We ran PBEsol calculations in GPAW 26.7.0 on 15 crystals that contain silicon, and the table shows the resulting extinction coefficient at 193 nm and band gap.

| crystal | structure | extinction coefficient at 193 nm | band gap (eV) |
|---|---|---|---|
| WSi2 | P6_222 | 3.647 | 0.00 |
| CdCu2SiTe4 | Ama2 | 2.238 | 0.22 |
| Ca6SiSnO2 | P4/mmm | 1.586 | 0.00 |
| IrSi | Pnma | 2.245 | 0.00 |
| MgSiP2 | I-42d | 2.583 | 1.14 |
| Si5SnN8 | Pm | 0.757 | 2.96 |
| SiSn6O8 | F-43m | 1.270 | 1.29 |
| SiN2 | Pa-3 | 0.312 | 5.09 |
| W2Mo4Si3 | C2 | 2.435 | 0.00 |
| FeSi2 | P4/mmm | 3.167 | 0.00 |
| ZnSiN2 | Pna2_1 | 1.321 | 3.42 |
| W2Si | P-31m | 2.467 | 0.00 |
| Mo2Si | P-31m | 2.304 | 0.00 |
| FeRuSi4 | Pmma | 3.044 | 0.00 |
| Zn2Cu4SiGeSe8 | Amm2 | 2.247 | 0.00 |

WSi2 shows the highest extinction coefficient at 193 nm in this set, 3.647, and SiN2 the lowest, 0.312. Sorting the table by extinction coefficient at 193 nm shows the band gap mostly falling, so crystals with a higher extinction coefficient at 193 nm usually have a smaller band gap. The tendency does not hold for MgSiP2 and Ca6SiSnO2. Although the extinction coefficient at 193 nm of MgSiP2 is higher (2.583 against 1.586), its band gap is larger than that of Ca6SiSnO2 (1.14 eV against 0.00 eV). For the 3 crystals that contain nitrogen, the extinction coefficient at 193 nm averages 0.797, whereas the other crystals come to 2.436 on average.